Calculated values of defect formation energy and outward shift of the neighbours for 7 point defects in crystals that contain titanium follow. Method: PBEsol. Program: VASP.

| crystal | crystal structure | defect | defect formation energy (eV) | mean outward shift of neighbours (Å) |
|---|---|---|---|---|
| TiMo3CN3 | P3m1 | Ti-on-Mo antisite (site 3 of 3), cell of 32 atoms | −1.756 | −0.006 |
| TiTaSi4 | F222 | Ti-on-Si antisite (10-fold site), cell of 36 atoms | 1.017 | 0.019 |
| TiSi4C5 | R3m | Ti-on-Si antisite (site 2 of 4), cell of 40 atoms | 1.213 | 0.093 |
| LiTi2O4 | spinel | Li vacancy, cell of 27 atoms | 2.391 | 0.049 |
| YTiGe | P4/nmm | Ti vacancy, cell of 23 atoms | 2.450 | −0.029 |
| TiRuTe | half-Heusler | Ru-on-Te antisite, cell of 24 atoms | 4.063 | −0.105 |
| HfTiO4 | P2_1 | Ti vacancy, cell of 23 atoms | 14.835 | 0.187 |

The outward shift of the neighbours and the defect formation energy show no consistent connection here. The Ti-on-Mo antisite in TiMo3CN3 sits at the bottom in defect formation energy with −1.756 eV. The Ti vacancy in HfTiO4 sits at the top with 14.835 eV. Neutral defects only. The reference for exchanged atoms is the pure elements.